## Calculated band gap, mean nearest-neighbour distance and lattice parameter c of crystals of space group R3m that contain chlorine

Calculated band gap, mean nearest-neighbour distance and lattice parameter c for 6 crystals of space group R3m that contain chlorine. Method: PBE. Code: SIESTA.

| crystal | band gap (eV) | mean nearest-neighbour distance (Å) | c (Å) |
|---|---|---|---|
| NaAgBrCl | 2.4 | 2.868 | 19.76 |
| Cs2TiBr3Cl3 | 1.6 | 2.719 | 18.18 |
| NaCuBrCl | 1.5 | 2.710 | 19.06 |
| NaAuBrCl | 0.6 | 2.699 | 20.77 |
| NaLiBrCl | 4.5 | 2.740 | 19.56 |
| NiAgAsCl | 0.0 | 2.453 | 22.23 |

Band gap runs from 0.0 eV for NiAgAsCl up to 4.5 eV for NaLiBrCl. Crystals with a larger band gap mostly have a larger mean nearest-neighbour distance too. Not without exceptions. One case that does not fit: NaLiBrCl against NaAgBrCl. The band gap of NaLiBrCl is larger (4.5 eV against 2.4 eV). Its mean nearest-neighbour distance is smaller (2.740 Å against 2.868 Å). Band gap along one group of the periodic table: NaCuBrCl 1.5 eV, NaAgBrCl 2.4 eV, NaAuBrCl 0.6 eV. No steady direction. PBE usually gives band gaps smaller than measured.